In the table that follows, each of 13 films with (11-20) faces is listed with its minimum direct gap, electron affinity and ionisation energy, as calculated in the unnamed plane-wave code with HISS. We start from structures that had already been relaxed with HSE06.

| crystal | crystal structure | film | minimum direct gap (eV) | electron affinity (eV) | ionisation energy (eV) |
|---|---|---|---|---|---|
| SrTa2O6(11-20) | P-31m | 10.6 Å | 6.690 | 2.709 | 9.386 |
| MgTiO3(11-20) | R3c | 7.6 Å | 5.625 | 3.142 | 8.698 |
| Y2ZnNiO6(11-20) | R-3 | 8.1 Å | 2.604 | 5.427 | 7.916 |
| La2MgHfO6(11-20) | R-3 | 8.6 Å | 5.692 | 1.530 | 7.173 |
| ZnSe(11-20) | R3m | 10.0 Å | 3.308 | 3.386 | 6.694 |
| ZnAlPS(11-20) | R3m | 5.7 Å | 2.229 | 4.177 | 6.406 |
| In4AsP3(11-20) | P3m1 | 4.2 Å | 2.860 | 3.345 | 6.205 |
| InHgPSe(11-20) | R3m | 8.4 Å | 1.996 | 4.112 | 6.108 |
| ZnInAsSe(11-20) | R3m | 8.3 Å | 2.334 | 3.692 | 6.026 |
| Al2Ga3SbP4(11-20) | R3m | 7.9 Å | 2.087 | 3.979 | 5.715 |
| ZnTe(11-20) | P6_422 | 5.0 Å | 2.216 | 3.491 | 5.594 |
| CuScO2(11-20) | R-3m | 6.4 Å | 4.225 | 1.378 | 5.538 |
| SrMg2As2(11-20) | P-3m1 | 17.6 Å | 2.256 | 2.567 | 4.822 |

There is a general tendency for the minimum direct gap to be smaller in crystals whose electron affinity is larger, even if not every pair follows it. One exception is Y2ZnNiO6(11-20) compared with ZnTe(11-20). Its electron affinity of 5.427 eV exceeds the 3.491 eV of ZnTe(11-20), while its minimum direct gap of 2.604 eV is larger than the 2.216 eV of ZnTe(11-20).